Crystals that contain tellurium: density and minimum direct gap

The table below lists the density and minimum direct gap of 10 crystals that contain tellurium, calculated with PBE in GPAW. Mean atomic masses were obtained from the formulas, not from the calculations.

| crystal | structure | density (g/cm³) | minimum direct gap (eV) | mean atomic mass (u) |
|---|---|---|---|---|
| MgZn5Pb2Te8 | P3m1 | 5.5 | 1.1 | 111.65 |
| ZnBeHgTe3 | P3m1 | 6.2 | 0.5 | 109.63 |
| GaInTeS | Pm | 4.6 | 1.1 | 86.05 |
| ZnCd2Te2Se | I-4m2 | 5.5 | 0.6 | 104.06 |
| Mg4HgTe5 | Imm2 | 4.5 | 1.4 | 93.58 |
| Mg2Cd2Te2SeS | Pmm2 | 4.4 | 1.1 | 79.96 |
| Pb3TeSe2 | I4/mmm | 7.9 | 0.4 | 151.19 |
| GaTlTeSe | Fmmm | 6.6 | 0.4 | 120.17 |
| Cd3Te2S | Cm | 5.4 | 0.3 | 104.08 |
| SnPb2TeS2 | P3m1 | 7.0 | 0.3 | 120.80 |

For density, the extremes are Pb3TeSe2 with 7.9 g/cm³ and Mg2Cd2Te2SeS with 4.4 g/cm³. In general, a higher mean atomic mass goes with a higher density in this table, though not in every case.

This does not hold for MgZn5Pb2Te8 and ZnBeHgTe3. The mean atomic mass of MgZn5Pb2Te8 is higher (111.65 u against 109.63 u), while its density is lower (5.5 g/cm³ against 6.2 g/cm³). Although its atoms are heavier, MgZn5Pb2Te8 is the less dense of the two because they take up more room, 33.8 Å³ per atom against 29.3 Å³ for ZnBeHgTe3.